Calculated band gaps of crystals of space group R-3m that contain platinum

Listed below are the band gaps of 10 crystals of space group R-3m that contain platinum, as calculated with PBE in ABINIT 10.8.3. Mean atomic masses are derived from the formulas and do not come from the calculations.

| crystal | band gap (eV) | mean atomic mass (u) |
|---|---|---|
| PdPt | 0.00 | 150.8 |
| CuPt | 0.00 | 129.3 |
| AgPt | 0.00 | 151.5 |
| TiPt | 0.00 | 121.5 |
| CsPt2Se3 | 1.02 | 126.7 |
| Na4PdPtF12 | 1.62 | 34.5 |
| K4PdPtF12 | 1.67 | 38.1 |
| Li4PdPtF12 | 1.69 | 31.0 |
| Rb4PdPtF12 | 1.70 | 48.4 |
| Cs4PdPtF12 | 1.71 | 59.0 |

As a tendency, band gap drops as mean atomic mass grows. Entries with a higher mean atomic mass generally show a smaller band gap. Not every pair follows this. Cs4PdPtF12 has a higher mean atomic mass than Na4PdPtF12, 59.0 u against 34.5 u, yet its band gap is larger: 1.71 eV against 1.62 eV.

The 5 crystals that contain fluorine have a mean band gap of 1.68 eV. For the others, the mean is 0.20 eV. A single element is replaced by the next heavier one from the same group in this series, but the band gap neither rises nor falls throughout: Li4PdPtF12 1.69 eV, Na4PdPtF12 1.62 eV, K4PdPtF12 1.67 eV, Rb4PdPtF12 1.70 eV, Cs4PdPtF12 1.71 eV.